This section looks at 11 lithium interstitials. For each of them, the maximum shift of a host atom, density of states near the Fermi level and defect formation energy were calculated with r2SCAN, using VASP.

```
crystal  crystal structure                             defect  max. shift of a host atom (Å)  DOS within 0.4 eV of the Fermi level (states/eV per atom)  defect formation energy (eV)
IrWO5                 Amm2  Li interstitial, cell of 29 atoms                          1.097                                                       0.26                         -2.41
Si5C3                 P3m1  Li interstitial, cell of 33 atoms                          0.453                                                       0.12                          0.62
CdO              rock salt  Li interstitial, cell of 33 atoms                          0.281                                                       0.04                         -0.13
GaP              rock salt  Li interstitial, cell of 33 atoms                          0.272                                                       0.40                         -0.55
AgSbTe2               R-3m  Li interstitial, cell of 29 atoms                          0.232                                                       0.21                         -0.71
YSc5N6               P-3m1  Li interstitial, cell of 37 atoms                          0.214                                                       0.07                          2.32
ScN              rock salt  Li interstitial, cell of 33 atoms                          0.201                                                       0.07                          2.61
ScAs             rock salt  Li interstitial, cell of 33 atoms                          0.199                                                       0.14                          0.58
GaInSb2                R3m  Li interstitial, cell of 29 atoms                          0.140                                                       0.17                         -0.12
Al3InC3              P-6m2  Li interstitial, cell of 29 atoms                          0.127                                                       0.19                         -0.73
Ga6PN5                P3m1  Li interstitial, cell of 37 atoms                          0.110                                                       0.09                          1.31
```

The defect formation energy ranges from -2.41 eV for the Li interstitial in IrWO5 up to 2.61 eV for the Li interstitial in ScN. In most cases, a crystal with a higher density of states near the Fermi level has a lower defect formation energy.

The Li interstitial in Si5C3 departs from this tendency: its density of states near the Fermi level is higher than that of the Li interstitial in CdO (0.12 states/eV per atom against 0.04 states/eV per atom), yet its defect formation energy is higher (0.62 eV against -0.13 eV). A mean defect formation energy of 2.08 eV is found for the 3 crystals that contain nitrogen, while the other crystals have a mean of -0.43 eV.